**Band gaps, computed for crystals of space group I4_1/amd**

Below you'll find the band gaps of 7 crystals of space group I4_1/amd. Everything was calculated in FLEUR MaX-R8.1 at the PBE level. The atomic positions and cells were relaxed with LDA first. Just to be clear, the mean atomic mass comes from the formula, not from the calculations.

<table>
<tr><th>crystal</th><th>band gap (eV)</th><th>mean atomic mass (u)</th></tr>
<tr><td>HfO2</td><td>4.522</td><td>70.2</td></tr>
<tr><td>CeO2</td><td>1.815</td><td>57.4</td></tr>
<tr><td>TiO2</td><td>2.171</td><td>26.6</td></tr>
<tr><td>ZrO2</td><td>4.013</td><td>41.1</td></tr>
<tr><td>TiNbN2</td><td>0.000</td><td>42.2</td></tr>
<tr><td>SnO2</td><td>1.819</td><td>50.2</td></tr>
<tr><td>NbO2</td><td>0.000</td><td>41.6</td></tr>
</table>

Between band gap and mean atomic mass there's no clear relation in this table. Here's a clean series where only one element changes down the group: TiO2 2.171 eV, ZrO2 4.013 eV, HfO2 4.522 eV. Band gap climbs at each step.